Calculations with PBE in the unnamed code gave elastic constant C12, density and Debye temperature for 10 crystals of space group R-3m that contain nitrogen. The results are listed below. The volumes here come from PBE. They are usually slightly larger than measured, and the densities slightly lower.

| crystal | C12 (GPa) | density (g/cm³) | elastic Debye temperature (K) |
|---|---|---|---|
| TiTaN2 | 163.96 | 10.45 | 602 |
| Ga3In2N5 | 141.85 | 7.66 | 524 |
| Si3Ge3N8 | 123.40 | 5.27 | 963 |
| ScAlN2 | 121.66 | 4.16 | 913 |
| Sc3GaN4 | 119.64 | 4.90 | 715 |
| SiGe3Sn2N8 | 118.13 | 6.40 | 657 |
| Sc4AlN5 | 114.40 | 4.22 | 874 |
| Hf3Ge3N8 | 108.32 | 8.54 | 522 |
| YSc4N5 | 95.40 | 4.64 | 793 |
| HfGeN2 | 77.21 | 8.94 | 463 |

TiTaN2 has the highest density in the table, 10.45 g/cm³. The lowest density belongs to ScAlN2, with 4.16 g/cm³. A higher Debye temperature mostly goes with a lower density.

TiTaN2 does not follow this. Its Debye temperature is higher than that of Hf3Ge3N8, 602 K against 522 K. Yet its density is higher: 10.45 g/cm³ against 8.54 g/cm³. Split the table by whether the crystals contain scandium. The 4 that do have a mean density of 4.48 g/cm³. The others have a mean of 7.88 g/cm³.